### How crystals that contain thallium compare in band gap, density and mean nearest-neighbour distance

For 10 crystals that contain thallium, we calculated the band gap, density and mean nearest-neighbour distance. The calculations used optB88-vdW and were carried out in CP2K 2026.2.

| crystal | band gap (eV) | density (g/cm³) | mean nearest-neighbour distance (Å) |
|---|---|---|---|
| TlAuSe2 (I-4m2) | 0.00 | 8.7 | 2.76 |
| AlTlSeS (R3m) | 0.00 | 6.2 | 2.71 |
| GaTlTeS (Fmmm) | 0.00 | 6.4 | 2.90 |
| ZnTlAsSe (R3m) | 0.00 | 6.2 | 2.56 |
| TlCd2AgSe4 (I-42m) | 0.00 | 5.8 | 2.69 |
| Tl3AsSeS2 (Cm) | 0.76 | 6.9 | 2.66 |
| LuTlSe2 (R-3m) | 1.01 | 7.9 | 2.96 |
| LuTlS2 (R-3m) | 1.12 | 7.3 | 2.83 |
| YTlSe2 (R-3m) | 1.29 | 6.4 | 3.00 |
| TlBr (rock salt) | 2.19 | 6.2 | 3.36 |

The density is highest for TlAuSe2 (8.7 g/cm³) and lowest for TlCd2AgSe4 (5.8 g/cm³). Sorting the crystals by density does not sort them by mean nearest-neighbour distance in any recognisable way.